## Calculated density and mean nearest-neighbour distance of crystals of space group Cm

This table gives calculated density and mean nearest-neighbour distance for 9 crystals of space group Cm. The method is PET-OMAD-S, and the program is UPET 0.3.1. Unlike the other columns, the mean atomic mass comes from the chemical formula, not from the calculations.

| crystal | density (g/cm³) | mean atomic mass (u) | mean nearest-neighbour distance (Å) |
|---|---|---|---|
| LuAlGa2O6 | 6.365 | 43.74 | 1.861 |
| Ga3In2SbAs4 | 5.503 | 86.03 | 2.505 |
| Zn2Cd2HgSeS4 | 5.487 | 76.34 | 2.415 |
| YScGa4N6 | 5.422 | 41.40 | 1.981 |
| GaBAs2 | 5.362 | 57.59 | 2.185 |
| SiGe6Sn | 5.081 | 72.82 | 2.455 |
| Al2In3As3P2 | 4.568 | 68.51 | 2.484 |
| Si5Ge2Sn | 3.785 | 50.55 | 2.388 |
| Ca4IBr7 | 3.572 | 70.55 | 2.880 |

In general, the mean nearest-neighbour distance is larger where the mean atomic mass is higher, though not in every case. Zn2Cd2HgSeS4 and Al2In3As3P2 go against the tendency. With 76.34 u against 68.51 u, the mean atomic mass of Zn2Cd2HgSeS4 is higher, while its mean nearest-neighbour distance, 2.415 Å, is smaller than that of Al2In3As3P2, 2.484 Å. The mean nearest-neighbour distance ranges from 1.861 Å for LuAlGa2O6 to 2.880 Å for Ca4IBr7.

Calculations of this kind do not show whether all of these crystals can be made. Some of them exist only on paper.